Record of density and volume per atom for crystals that contain lanthanum

For 7 crystals that contain lanthanum, the density and volume per atom were calculated with PBE using VASP 6.6.1. The results are tabulated below. Mean atomic mass was not a result of the runs. It was worked out from each formula. The densities from PBE were likely slightly too low, since this method usually gives volumes slightly larger than measured.

```json
[
  {"crystal": "KLaIrO4 (I4mm)", "mean atomic mass (u)": 62, "density (g/cm³)": 7.3, "volume per atom (Å³)": 14.17},
  {"crystal": "RbLaHf2O6 (P4/mmm)", "mean atomic mass (u)": 68, "density (g/cm³)": 7.9, "volume per atom (Å³)": 14.18},
  {"crystal": "LaTiBi2O6 (P3m1)", "mean atomic mass (u)": 70, "density (g/cm³)": 7.9, "volume per atom (Å³)": 14.78},
  {"crystal": "LaIr3Si2 (P6/mmm)", "mean atomic mass (u)": 129, "density (g/cm³)": 12.5, "volume per atom (Å³)": 17.05},
  {"crystal": "LaZr3Si4 (Pm)", "mean atomic mass (u)": 66, "density (g/cm³)": 5.5, "volume per atom (Å³)": 19.65},
  {"crystal": "LaTiSi2 (Pmn2_1)", "mean atomic mass (u)": 61, "density (g/cm³)": 5.1, "volume per atom (Å³)": 19.85},
  {"crystal": "KLaSi4 (Pmmm)", "mean atomic mass (u)": 48, "density (g/cm³)": 3.5, "volume per atom (Å³)": 22.95}
]
```

Crystals with a larger volume per atom mostly had a lower density. One case ran the other way: LaIr3Si2, with the larger volume per atom (17.05 Å³ against 14.17 Å³ for KLaIrO4), had a density of 12.5 g/cm³, higher than the 7.3 g/cm³ of KLaIrO4. Why LaIr3Si2 was denser than KLaIrO4 despite more volume per atom: its atoms were heavier on average (129 u against 62 u). With density equal to mean atomic mass over volume per atom, this was the full explanation.